The 16 crystals that contain boron in the table come with their heat capacity at 300 K, Young's modulus and formation energy. These are PET-OMAD-S results from UPET 0.3.1.

```
crystal   structure  isobaric heat capacity at 300 K (J/(K·mol of atoms))  Young's modulus (GPa)  formation energy (eV/atom)
AlB3N4        P-43m                                                  11.2                    547                     −1.1104
AlB3P4        P-43m                                                  17.2                    215                     −0.2248
B2SbAs          R3m                                                  18.3                    199                      0.2297
GaBP2          P3m1                                                  19.3                    164                     −0.1645
B2PN             Cm                                                  13.2                    422                     −0.3827
AlB2         P6/mmm                                                  16.3                    265                     −0.0394
B3PN2         I-4m2                                                  11.5                    539                     −0.6302
AlBSbP         P3m1                                                  19.9                    123                     −0.0675
AlB2SbP2       P3m1                                                  18.9                    155                     −0.0073
ScB3N4        P-43m                                                  13.6                    340                     −0.7903
Y2HfB6         R-3m                                                  17.5                    389                     −0.7519
MgTi3B8      P6/mmm                                                  15.1                    483                     −0.8632
ZrAl2B6        R-3m                                                  16.0                    340                     −0.3372
WB         I4_1/amd                                                  19.3                    453                     −0.4096
BP         wurtzite                                                  15.1                    322                     −0.4279
TiB            Pnma                                                  18.0                    379                     −0.8883
```

In this table, the heat capacity at 300 K tends to drop as the Young's modulus rises. An example against the trend: WB has a Young's modulus of 453 GPa, AlB2 one of 265 GPa. The heat capacity at 300 K of WB is 19.3 J/(K·mol of atoms), which is higher than 16.3 J/(K·mol of atoms) for AlB2.

Averaged over the 4 crystals that contain nitrogen, the heat capacity at 300 K is 12.4 J/(K·mol of atoms). For the rest it is 17.6 J/(K·mol of atoms). The highest heat capacity at 300 K in the table belongs to AlBSbP, at 19.9 J/(K·mol of atoms). The lowest belongs to AlB3N4, at 11.2 J/(K·mol of atoms).